## Crystals of space group P4/mmm: Fermi velocity, formation energy and volume per atom

In the following table, 7 crystals of space group P4/mmm are compared by their Fermi velocity, formation energy and volume per atom. These values come from calculations with PBE in VASP.

```
crystal  mean Fermi velocity (×10⁵ m/s)  formation energy (eV/atom)  volume per atom (Å³)
W2SiN                               4.2                      0.8634                 13.19
Mn2HgSi                             3.3                      0.0618                 14.32
CuScO2                              5.1                     -1.8044                 10.74
Li2MgBi                             8.3                     -0.3534                 21.16
TiTaAl2                             4.8                     -0.3228                 16.41
Co2AgIr                             3.2                      0.3714                 13.64
CaLiMg2                             5.4                     -0.0605                 25.83
```

When the crystals are compared, those with a higher Fermi velocity usually show a lower formation energy, though there may be exceptions. W2SiN departs from this tendency: its Fermi velocity is higher than that of Mn2HgSi (4.2 ×10⁵ m/s against 3.3 ×10⁵ m/s), yet its formation energy is higher (0.8634 eV/atom against 0.0618 eV/atom).